# Calculated minimum direct gap and lattice parameter a of crystals of space group P3m1 that contain arsenic

We report the minimum direct gap and lattice parameter a of 11 crystals of space group P3m1 that contain arsenic, calculated at the optB88-vdW level with SIESTA 5.4.2. We list the mean atomic mass for reference. It follows from the formula.

```
crystal     minimum direct gap (eV)  mean atomic mass (u)  a (Å)
Sn2SbAsTe5                     0.26                   119   4.41
AlGa2As3                       0.31                    65   4.07
Pb2SbAsTe5                     0.32                   139   4.45
Ge2SbAsTe5                     0.37                   109   4.30
AlIn2AsP2                      0.44                    66   4.18
GaB2As3                        0.55                    53   3.65
Al2InAs3                       0.60                    66   4.18
GaAs3N4                        0.69                    44   3.12
Al2GaAs3                       0.86                    58   4.08
AlGa2AsP2                      1.05                    51   3.98
Al2GaAsP2                      1.46                    43   3.97
```

The mean atomic mass and the lattice parameter a broadly rise together: where the mean atomic mass is higher, the lattice parameter a is mostly larger. For AlGa2As3 and Al2GaAs3 the pattern is reversed: AlGa2As3 leads in mean atomic mass (65 u against 58 u), yet its lattice parameter a is smaller (4.07 Å against 4.08 Å). In the series Ge2SbAsTe5 4.30 Å, Sn2SbAsTe5 4.41 Å, Pb2SbAsTe5 4.45 Å, only one element changes, moving down its group, and the lattice parameter a increases every time.